### Results for crystals that contain indium: effective electron mass, band gap and effective hole mass

Calculations with mBJ, run in VASP, provide the effective electron mass, band gap and effective hole mass of the 20 crystals that contain indium below. The calculations use crystal structures relaxed beforehand with another method, r2SCAN.

| crystal | structure | electron mass (mₑ) | band gap (eV) | hole mass (mₑ) |
|---|---|---|---|---|
| ScInO3 | R32 | 0.5 | 4.86 | 1.7 |
| LuAl2InO6 | R3 | 0.4 | 4.76 | 2.8 |
| ScInO3 | P6_3/mmc | 0.5 | 3.90 | 1.6 |
| InTlB2O6 | R-3 | 0.6 | 3.15 | 1.7 |
| NbInO4 | Cmmm | 1.0 | 3.09 | 2.2 |
| In2TeS4 | I4/m | 0.4 | 2.16 | 2.8 |
| ScGa2In3N6 | C2/m | 0.2 | 2.10 | 0.7 |
| AlGa2In3N6 | Cm | 0.2 | 2.04 | 0.6 |
| Ga3InN4 | Cm | 0.2 | 2.03 | 0.7 |
| Ga2InN3 | R3 | 0.2 | 1.96 | 0.5 |
| Y2GaIn3N6 | Cm | 0.3 | 1.94 | 1.6 |
| AlGa4In3N8 | Pm | 0.2 | 1.87 | 0.6 |
| InTlTeS4 | I-4 | 0.6 | 1.50 | 2.3 |
| AlIn3N4 | Pm | 0.2 | 1.38 | 0.5 |
| Al3GaIn2SbAs5 | Cm | 0.1 | 1.30 | 0.2 |
| In2AsP | Pm | 0.1 | 1.00 | 0.2 |
| InAg7O4 | R-3m | 0.4 | 0.87 | 0.4 |
| In4As3P | I-42m | 0.1 | 0.79 | 0.1 |
| AlIn3Sb2P2 | Cmm2 | 0.1 | 0.72 | 0.2 |
| In3TlS4 | I-42m | 0.5 | 0.69 | 0.5 |

Of all entries, ScInO3 (R32) has the largest band gap (4.86 eV) and In3TlS4 the smallest band gap (0.69 eV). Crystals with a larger band gap tend to have a larger effective hole mass as well, though not in every case. Compared with InTlTeS4, ScGa2In3N6 has a larger band gap (2.10 eV against 1.50 eV) and still an effective hole mass that is smaller (0.7 mₑ against 2.3 mₑ). A similar band gap does not mean a similar effective hole mass: Ga2InN3 has 1.96 eV and 0.5 mₑ, Y2GaIn3N6 has 1.94 eV and 1.6 mₑ.